Crystals of space group I4/mmm that contain arsenic: calculated transverse speed of sound and elastic constant C12

For 9 crystals of space group I4/mmm that contain arsenic, the transverse speed of sound and elastic constant C12 given below were obtained from MACE-MPA-0 calculations performed in MACE.

```
crystal    transverse speed of sound (km/s)  C12 (GPa)
Rb5Sr2As3                              1.68      14.73
K5Sr2As3                               1.96      17.18
Na5Sr2As3                              2.17      19.02
La2AsO2                                2.42      88.39
Sr4As2O                                2.56      23.85
Cs5Sr2As3                              1.62      14.39
TaAs2                                  3.00     160.88
La2As                                  2.17      40.90
BaBe2As2                               2.56      25.30
```

The lowest transverse speed of sound in the table is that of Cs5Sr2As3 (1.62 km/s), and the highest transverse speed of sound is that of TaAs2 (3.00 km/s). The data show a tendency for the transverse speed of sound to be higher in crystals whose elastic constant C12 is higher. Comparing La2As with Sr4As2O gives a counterexample. The elastic constant C12 of La2As (40.90 GPa) exceeds that of Sr4As2O (23.85 GPa), while the transverse speed of sound of La2As (2.17 km/s) is lower than that of Sr4As2O (2.56 km/s). The 5 crystals that contain strontium have a mean transverse speed of sound of 2.00 km/s, the others one of 2.54 km/s. For Na5Sr2As3 2.17 km/s, K5Sr2As3 1.96 km/s, Rb5Sr2As3 1.68 km/s, Cs5Sr2As3 1.62 km/s, which differ only in one element taken down a group, the transverse speed of sound falls steadily.